## Calculated change in volume per atom and distance to the site's neighbours for point defects in crystals that contain sodium

Listed here are 10 point defects in crystals that contain sodium together with their change in volume per atom and distance to the site's neighbours. The values were computed with SevenNet-0 in SevenNet.

```json
[
  {"crystal": "Na5ReO6", "crystal structure": "C2/m", "defect": "6.67% Mg", "change in volume (%)": -1.61, "mean distance to neighbours (Å)": 2.172},
  {"crystal": "NaH2N", "crystal structure": "Fddd", "defect": "C-doped, cell of 32 atoms", "change in volume (%)": -1.60, "mean distance to neighbours (Å)": 1.123},
  {"crystal": "Na5Li3", "crystal structure": "Im-3m", "defect": "Mg-doped, cell of 32 atoms", "change in volume (%)": -1.57, "mean distance to neighbours (Å)": 3.374},
  {"crystal": "NaCrS2", "crystal structure": "R-3m", "defect": "25% P", "change in volume (%)": -0.34, "mean distance to neighbours (Å)": 2.390},
  {"crystal": "KNaTa2O6", "crystal structure": "P4/mmm", "defect": "N-doped, cell of 40 atoms", "change in volume (%)": 0.60, "mean distance to neighbours (Å)": 1.985},
  {"crystal": "Na2LiCuSe2", "crystal structure": "P-6m2", "defect": "12.5% Cl", "change in volume (%)": 0.73, "mean distance to neighbours (Å)": 2.452},
  {"crystal": "Na2CO3", "crystal structure": "C2/m", "defect": "12.5% B", "change in volume (%)": 0.73, "mean distance to neighbours (Å)": 1.386},
  {"crystal": "KNaVF6", "crystal structure": "F-43m", "defect": "Fe-doped, cell of 36 atoms", "change in volume (%)": 1.43, "mean distance to neighbours (Å)": 1.957},
  {"crystal": "NaMgF3", "crystal structure": "Cmcm", "defect": "16.7% Ga", "change in volume (%)": 1.58, "mean distance to neighbours (Å)": 1.989},
  {"crystal": "Na3P", "crystal structure": "P6_3/mmc", "defect": "Sn-doped, cell of 24 atoms", "change in volume (%)": 4.98, "mean distance to neighbours (Å)": 3.204}
]
```

The largest distance to the site's neighbours in the table is that of Mg-doped Na5Li3, at 3.374 Å, and the smallest is that of C-doped NaH2N, at 1.123 Å. The values of the distance to the site's neighbours and of the change in volume per atom appear unrelated in this table.